A survey of crystals that contain calcium by calculated elastic constant C12, minimum optical phonon frequency and Debye temperature

Calculations with PET-OMat-S in UPET supply the elastic constant C12, minimum optical phonon frequency and Debye temperature of the 9 crystals that contain calcium gathered in the following table. Unlike the other columns, the mean atomic mass comes from the formula, not from the calculations.

```
crystal      structure  C12 (GPa)  min. optical phonon at Γ (cm⁻¹)  mean atomic mass (u)  elastic Debye temperature (K)
CaLi9Co2        P6/mmm      16.21                             29.4                  18.4                          294.4
Na3CaYS4         P-43m      29.04                             81.1                  36.2                          282.0
Ca2PCl            R-3m      22.57                             79.1                  36.6                          325.2
BaCaLi2As2       P-3m1      18.97                             70.8                  56.9                          311.6
Ca6SnBiN2        Fm-3m      30.81                             78.9                  59.6                          363.8
CaTiGa4         P6/mmm      64.23                            -39.5                  61.1                          299.6
Ca6PbBiN2        Fm-3m      28.75                             67.7                  68.5                          335.4
Ca3Ag3BiP2         P-6      37.23                             56.4                  79.4                          266.3
CaSn3       Cu3Au type      38.40                            -39.3                  99.1                          164.3
```

At the top of the range in elastic constant C12 stands CaTiGa4 with 64.23 GPa, while CaLi9Co2, with 16.21 GPa, sits at the bottom. As a rule, the mean atomic mass tends to be higher where the elastic constant C12 is higher.

For Na3CaYS4, the elastic constant C12 of 29.04 GPa exceeds the 18.97 GPa of BaCaLi2As2, yet its mean atomic mass is lower, 36.2 u against 56.9 u, contrary to the trend. Although Na3CaYS4 and Ca6PbBiN2 are almost alike in elastic constant C12, at 29.04 GPa and 28.75 GPa, their mean atomic masses of 36.2 u and 68.5 u are clearly apart. By convention, an imaginary phonon frequency is reported here as a negative number. Any such entry in the table means that the structure, as given, is not stable.